**Table of substitution energy and density of states near the Fermi level for point defects in crystals that contain nitrogen**

The table lists the substitution energy and density of states near the Fermi level of 7 point defects in crystals that contain nitrogen, as calculated with PBEsol in GPAW.

| crystal | crystal structure | defect | substitution energy (eV) | DOS within 0.4 eV of the Fermi level (states/eV per atom) |
|---|---|---|---|---|
| NbW2CN2 | P-6m2 | As-doped, cell of 24 atoms | 4.7 | 0.28 |
| TaMo3N4 | P-6m2 | Nb-doped, cell of 32 atoms | -0.1 | 0.34 |
| ZrTi2N3 | P-3m1 | Mo-doped, cell of 24 atoms | 2.8 | 0.40 |
| ZrHfN2 | P4/mmm | Ti-doped, cell of 32 atoms | 0.3 | 0.31 |
| Ti2InN3 | P-3m1 | C-doped, cell of 24 atoms | 2.1 | 0.28 |
| Ti2NbN3 | I4/mmm | Ta-doped, cell of 30 atoms | 0.1 | 0.41 |
| VWN2 | Pmm2 | Sb-doped, cell of 32 atoms | 4.5 | 0.43 |

No clear relation between substitution energy and density of states near the Fermi level is seen in this table. All defects are taken as neutral. Their energies are given for atoms exchanged with the pure elements.